The table below lists the mean nearest-neighbour distance and formation energy of 9 crystals that contain niobium, all calculated with PBE+D3(BJ) in VASP 6.6.1.

```
crystal     structure  mean nearest-neighbour distance (Å)  formation energy (eV/atom)
NbPt2Se6         C2/m                               2.5429                     −0.4042
NbPtSe3S         P3m1                               2.5183                     −0.6205
NbSnSe2S2        P2/m                               2.5556                     −0.6450
Nb2TeSe3         P3m1                               2.6254                     −0.7484
NbSe2       CdI2 type                               2.5965                     −0.8320
NbWTeS3          Pmm2                               2.4772                     −0.8402
Nb3MoSe3S5         Cm                               2.4705                     −0.9896
NbW2MoS8         P3m1                               2.4187                     −1.0058
NbVS4           P-6m2                               2.4076                     −1.0580
```

NbPt2Se6 has the highest formation energy in the table, −0.4042 eV/atom, and NbVS4 the lowest formation energy, −1.0580 eV/atom. The formation energy and the mean nearest-neighbour distance move together for most of these crystals, a higher formation energy generally coming with a larger mean nearest-neighbour distance. The comparison of NbPt2Se6 with Nb2TeSe3 goes against the trend. With −0.4042 eV/atom to −0.7484 eV/atom, NbPt2Se6 has the higher formation energy, but with 2.5429 Å to 2.6254 Å, its mean nearest-neighbour distance is the smaller of the two. Averaged over the 6 crystals that contain selenium, the formation energy is −0.7066 eV/atom. For the others, it is −0.9680 eV/atom.